Crystals of space group I4/mcm: densities of states near the Fermi level

For 13 crystals of space group I4/mcm, the table gives the densities of states near the Fermi level that PBE calculations in FLEUR yield. Before these calculations, the crystal structures were relaxed with PBEsol. The calculations do not produce the mean atomic mass. It follows from the formula.

```
crystal	DOS within 0.2 eV of the Fermi level (states/eV per atom)	mean atomic mass (u)
Sc2Co	1.216	49.6
Zr2Al	1.089	69.8
Zr2Ni	1.021	80.4
Hf2Ni	0.959	138.6
Zr2Ga	0.924	84.1
Ta2Be	0.693	123.6
RuSn2	0.650	112.8
Zr2Si	0.500	70.2
PdPb2	0.488	173.6
Hf2Ge	0.387	143.2
Na2Zn	0.382	37.1
Al2Cu	0.338	39.2
Na2Au	0.300	81.0
```

The density of states near the Fermi level ranges from 0.300 states/eV per atom for Na2Au to 1.216 states/eV per atom for Sc2Co. The data give no clear link between the mean atomic mass and the density of states near the Fermi level. The 4 crystals that contain zirconium have a mean density of states near the Fermi level of 0.883 states/eV per atom, the others a mean of 0.601 states/eV per atom.